Calculated band gaps for crystals that contain lithium

What follows is a table of band gaps for 10 crystals that contain lithium, computed with PBE0@PBE in GPAW. Before these runs, all structures were relaxed with PBEsol. Keep in mind that the mean atomic mass is simply worked out from the formula.

| crystal | structure | mean atomic mass (u) | band gap (eV) |
|---|---|---|---|
| LiIn2AgTe4 | I-4 | 107 | 2.23 |
| Li4I3Br | Pm-3m | 61 | 5.90 |
| LiBiCl6 | R-3 | 54 | 2.45 |
| BaLiF3 | cubic perovskite | 40 | 9.68 |
| Li2TaNbO6 | Pmm2 | 38 | 4.51 |
| LiGaO2 | R-3m | 27 | 6.47 |
| KLiS | P4/nmm | 26 | 4.99 |
| Li5PS4Cl2 | Amm2 | 22 | 4.57 |
| LiBeP | P4/nmm | 16 | 2.48 |
| Li2S | antifluorite | 15 | 4.99 |

Of all entries, BaLiF3 shows the largest band gap, 9.68 eV, and LiIn2AgTe4 the smallest, 2.23 eV. For these crystals, knowing the band gap tells you little about the mean atomic mass. Similar band gap doesn't guarantee similar mean atomic mass. For LiBiCl6 and LiBeP, the band gap is 2.45 eV and 2.48 eV, while the mean atomic mass is 54 u and 16 u.